Project table of crystals of space group I4/mmm with Young's modulus, basal-plane product of resistivity and mean free path, elastic constant C11 and density

What follows are 14 crystals of space group I4/mmm with their Young's modulus, basal-plane product of resistivity and mean free path, elastic constant C11 and density. Every value comes from our own PBEsol calculations in the unnamed code.

| crystal | Young's modulus (GPa) | basal-plane product of resistivity and mean free path (×10⁻¹⁶ Ω m²) | C11 (GPa) | density (g/cm³) |
|---|---|---|---|---|
| Nb3CN2 | 438.9 | 4.97 | 557.0 | 8.250 |
| TaW2 | 335.5 | 9.19 | 479.6 | 18.715 |
| AgRu3 | 340.7 | 4.56 | 393.3 | 12.157 |
| NiAgRu2 | 219.9 | 5.06 | 344.0 | 11.422 |
| Ta3Nb2 | 156.3 | 4.09 | 282.8 | 13.740 |
| TaNb2 | 131.1 | 4.24 | 279.9 | 11.563 |
| Cu2AgPt | 146.5 | 12.13 | 259.5 | 13.173 |
| Ta3Cu2 | 193.2 | 8.57 | 256.8 | 14.536 |
| V2Al | 245.5 | 7.79 | 256.4 | 5.162 |
| V2Ga | 235.1 | 7.40 | 255.9 | 7.060 |
| Sc2AlC2 | 234.0 | 11.72 | 246.1 | 3.486 |
| Sc2GaC2 | 225.4 | 13.36 | 243.6 | 4.552 |
| YPd2Si2 | 155.1 | 14.48 | 213.4 | 7.151 |
| Ti2GaCu | 115.5 | 6.58 | 185.3 | 6.586 |

If you sort by density, you will see the elastic constant C11 climb along with it for most of the crystals, though not for every one. Take Ta3Cu2 (density 14.536 g/cm³, elastic constant C11 256.8 GPa) and Nb3CN2 (density 8.250 g/cm³, elastic constant C11 557.0 GPa). The first has the higher density, but its elastic constant C11 is lower, which goes against the trend. If we take only the 4 crystals that contain tantalum, the density averages 14.639 g/cm³. Over the remaining crystals it averages 7.900 g/cm³.